## Crystals that contain germanium: formation energy, density and volume per atom

We report calculated formation energy, density and volume per atom for 9 crystals that contain germanium. Calculations used PBEsol in VASP. Mean atomic mass is determined by the formula and was not computed.

```
crystal     structure  formation energy (eV/atom)  density (g/cm³)  mean atomic mass (u)  volume per atom (Å³)
MgGeSb2         I-42d                      −0.032             4.53                 85.11                  31.2
Ge3Pb            Cmcm                       0.172             6.44                106.27                  27.4
GeSnO4           Cmmm                      −1.736             6.55                 42.56                  10.8
LaFe2Ge2       I4/mmm                      −0.518             7.89                 79.17                  16.7
TaNi3Si3Ge         Pm                      −0.358             8.08                 64.24                  13.2
Mo4SiGe7           Pm                      −0.271             8.32                 76.69                  15.3
Ni2IrSi2Ge         Pm                      −0.468             9.62                 73.07                  12.6
WSiGe          Pmc2_1                      −0.217            10.64                 94.85                  14.8
Ru4GeSn3           R3                      −0.100            10.65                104.13                  16.2
```

MgGeSb2 has the largest volume per atom in the table (31.2 Å³), and GeSnO4 has the smallest volume per atom (10.8 Å³). The data show a general trend of volume per atom rising with mean atomic mass. WSiGe deviates from this trend: its mean atomic mass (94.85 u) exceeds that of LaFe2Ge2 (79.17 u), yet its volume per atom (14.8 Å³) is smaller than that of LaFe2Ge2 (16.7 Å³). The tendency is also broken by Ru4GeSn3 relative to MgGeSb2: mean atomic mass of 104.13 u against 85.11 u, but volume per atom of 16.2 Å³ against 31.2 Å³, so the volume per atom of Ru4GeSn3 is smaller despite its higher mean atomic mass. The 4 crystals that contain silicon have a mean volume per atom of 14.0 Å³, against 20.5 Å³ for the remainder.